# The entropy at 298 K, heat capacity at 300 K and Poisson's ratio of crystals of space group I4_1md from calculation

Every value in the table below is a calculated one: UPET 0.3.1 was used with PET-OMAD-S to obtain the entropy at 298 K, heat capacity at 300 K and Poisson's ratio of 9 crystals of space group I4_1md.

```
crystal  entropy at 298 K (J/(K·mol of atoms))  isobaric heat capacity at 300 K (J/(K·mol of atoms))  Poisson's ratio
SiGeO4                                    11.3                                                    16            0.240
RuSiO4                                    11.8                                                    16            0.285
NbN                                       15.9                                                    19            0.241
GeSnO4                                    16.8                                                    18            0.298
HfGeO4                                    18.7                                                    19            0.300
MoP                                       22.2                                                    22            0.320
NbP                                       22.6                                                    22            0.276
NbAs                                      28.6                                                    23            0.291
WAs                                       32.6                                                    23            0.344
```

At one end of the range is WAs, whose Poisson's ratio is highest in the table at 0.344, and at the other end is SiGeO4, whose Poisson's ratio is lowest, at 0.240. As a rule, though not without exceptions, the crystals whose entropy at 298 K is higher also have a higher Poisson's ratio. One exception is worth pointing out: NbP has a higher entropy at 298 K than GeSnO4 (22.6 J/(K·mol of atoms) against 16.8 J/(K·mol of atoms)), but its Poisson's ratio is lower, 0.276 compared with 0.298. Another exception is found with NbAs and HfGeO4. NbAs has the higher entropy at 298 K of the two (28.6 J/(K·mol of atoms) against 18.7 J/(K·mol of atoms)), yet its Poisson's ratio is lower than that of HfGeO4 (0.291 against 0.300).